**Films that contain silicon: density of states near the Fermi level and work function**

All values below are calculated results, not measurements: density of states near the Fermi level and work function of 10 films that contain silicon, obtained with vdW-DF-C09 using SIESTA 5.4.2. All calculations use structures relaxed previously with PBE.

| crystal | crystal structure | film | DOS within 0.2 eV of the Fermi level (states/eV per atom) | work function (eV) |
|---|---|---|---|---|
| TiSi(001) | Pnma | 7.5 Å | 1.054 | 3.89 |
| TiSiGe(010) | Imm2 | 5.2 Å | 0.757 | 4.13 |
| ZrHfSi4(100) | Pmma | 7.3 Å | 0.414 | 4.21 |
| Ta2NbSi6(001) | C222 | 6.6 Å | 0.854 | 4.22 |
| HfVSi4(010) | Amm2 | 8.9 Å | 0.508 | 4.32 |
| WSi2(110) | I4/mmm | 11.4 Å | 0.472 | 4.33 |
| CoNiSi2(100) | Pmn2_1 | 9.5 Å | 0.431 | 4.60 |
| NiSi(100) | Pnma | 10.4 Å | 0.391 | 4.80 |
| NiIrSi2(100) | Pmn2_1 | 7.0 Å | 0.504 | 4.81 |
| MoSi3C4(11-20) | P3m1 | 4.7 Å | 0.303 | 4.84 |

In most cases, the crystal with the larger work function has the lower density of states near the Fermi level. The tendency breaks for NiIrSi2(100) and ZrHfSi4(100). Although the work function of NiIrSi2(100) (4.81 eV) is larger than that of ZrHfSi4(100) (4.21 eV), the density of states near the Fermi level of NiIrSi2(100) (0.504 states/eV per atom) is higher than that of ZrHfSi4(100) (0.414 states/eV per atom). The work function of ZrHfSi4(100) (4.21 eV) is close to that of Ta2NbSi6(001) (4.22 eV). Their density of states near the Fermi level values, 0.414 states/eV per atom and 0.854 states/eV per atom, are not. The work function of MoSi3C4(11-20) is the largest in the set (4.84 eV), and that of TiSi(001) is the smallest (3.89 eV).